**Films that contain oxygen: mean nearest-neighbour distance and work function**

For this comparison I took 9 films that contain oxygen and calculated their mean nearest-neighbour distance and work function with PBE, using SIESTA 5.4.2.

| crystal | crystal structure | film | mean nearest-neighbour distance (Å) | work function (eV) |
|---|---|---|---|---|
| Ti2SO(010) | Imm2 | 12.2 Å | 2.1256 | 3.07 |
| LiTaO3(010) | Cmcm | 11.3 Å | 1.8903 | 5.20 |
| Ag2O(11-20) | CdI2 type | 12.8 Å | 2.2969 | 4.89 |
| MgZn2CdO4(010) | Amm2 | 4.0 Å | 1.9748 | 4.94 |
| NiO(110) | – | 9 Å, Ni at the surface | 1.9832 | 4.43 |
| VO2(001) | P4_2/mnm | 7.1 Å | 1.8370 | 4.71 |
| HfSn3O8(010) | Cmmm | 3.4 Å | 2.0681 | 5.94 |
| Si4SO7(110) | – | 12 Å, S at the surface | 1.7961 | 3.81 |
| ZnO(110) | rock salt | 10.7 Å | 2.0950 | 4.63 |

The mean nearest-neighbour distance tells me little about the work function here. The two do not seem to be related in any clear way. If I sort the table by work function, HfSn3O8(010) comes out on top at 5.94 eV and Ti2SO(010) at the bottom at 3.07 eV.